We used FLEUR with revPBE to calculate the minimum direct gaps of 11 crystals that contain oxygen. The table shows the values. All structures were first relaxed with PBE. The mean atomic mass needs no calculation. It follows from the formula.

```json
[
  {"crystal": "Mg2ZnCdO4", "structure": "P3m1", "mean atomic mass (u)": 36.30, "minimum direct gap (eV)": 0.911},
  {"crystal": "SrTiO3", "structure": "P4mm", "mean atomic mass (u)": 36.70, "minimum direct gap (eV)": 2.422},
  {"crystal": "GeSnO4", "structure": "P2/c", "mean atomic mass (u)": 42.56, "minimum direct gap (eV)": 1.294},
  {"crystal": "BaTiO3", "structure": "Amm2", "mean atomic mass (u)": 46.64, "minimum direct gap (eV)": 2.937},
  {"crystal": "HfO2", "structure": "P2_1/c", "mean atomic mass (u)": 70.16, "minimum direct gap (eV)": 4.202},
  {"crystal": "ZrO2", "structure": "P4_2/nmc", "mean atomic mass (u)": 41.07, "minimum direct gap (eV)": 4.142},
  {"crystal": "Y2O3", "structure": "Ia-3", "mean atomic mass (u)": 45.16, "minimum direct gap (eV)": 4.295},
  {"crystal": "SrTiO3", "structure": "I4/mcm", "mean atomic mass (u)": 36.70, "minimum direct gap (eV)": 1.929},
  {"crystal": "SrCaTi2O6", "structure": "Cmcm", "mean atomic mass (u)": 31.94, "minimum direct gap (eV)": 2.096},
  {"crystal": "As2O3", "structure": "P-3m1", "mean atomic mass (u)": 39.57, "minimum direct gap (eV)": 1.666},
  {"crystal": "LaYO3", "structure": "P3m1", "mean atomic mass (u)": 55.16, "minimum direct gap (eV)": 4.464}
]
```

Where the minimum direct gap is larger, the mean atomic mass is usually higher too. SrTiO3 (P4mm) and GeSnO4 go against this tendency. The minimum direct gap of SrTiO3 (P4mm) is larger (2.422 eV against 1.294 eV), yet its mean atomic mass is lower (36.70 u against 42.56 u).